This data set holds 13 films with (11-20) faces with their density of states near the Fermi level, mean nearest-neighbour distance and band gap, all calculated with PBEsol using GPAW.

| crystal | crystal structure | film | DOS within 0.2 eV of the Fermi level (states/eV per atom) | mean nearest-neighbour distance (Å) | band gap (eV) |
|---|---|---|---|---|---|
| VGaC2(11-20) | P3m1 | 5.1 Å | 0.32 | 1.88 | 0.00 |
| Be2GaCo4Ge(11-20) | R-3m | 5.8 Å | 0.99 | 2.31 | 0.00 |
| InCuAgSn(11-20) | P3m1 | 8.5 Å | 0.34 | 2.62 | 0.00 |
| Si5Pb(11-20) | P3m1 | 6.0 Å | 0.39 | 2.38 | 0.00 |
| WSiC2(11-20) | R3m | 7.7 Å | 0.41 | 1.89 | 0.00 |
| TiP(11-20) | P6_3/mmc | 6.9 Å | 0.68 | 2.37 | 0.00 |
| Al4CuRu(11-20) | R-3m | 8.2 Å | 0.48 | 2.46 | 0.00 |
| TaNbN(11-20) | P3m1 | 7.7 Å | 0.62 | 2.08 | 0.00 |
| AuGe2SbTe5(11-20) | P3m1 | 6.4 Å | 0.37 | 2.72 | 0.00 |
| Li2Si(11-20) | R-3m | 4.3 Å | 0.28 | 2.45 | 0.00 |
| LiIr(11-20) | WC type | 4.0 Å | 1.14 | 2.56 | 0.00 |
| NbS(11-20) | WC type | 6.5 Å | 0.66 | 2.44 | 0.00 |
| TaWN2(11-20) | P3m1 | 4.5 Å | 0.37 | 1.99 | 0.00 |

The mean nearest-neighbour distance ranged from 1.88 Å for VGaC2(11-20) to 2.72 Å for AuGe2SbTe5(11-20). The density of states near the Fermi level and the mean nearest-neighbour distance showed no clear relation in this table.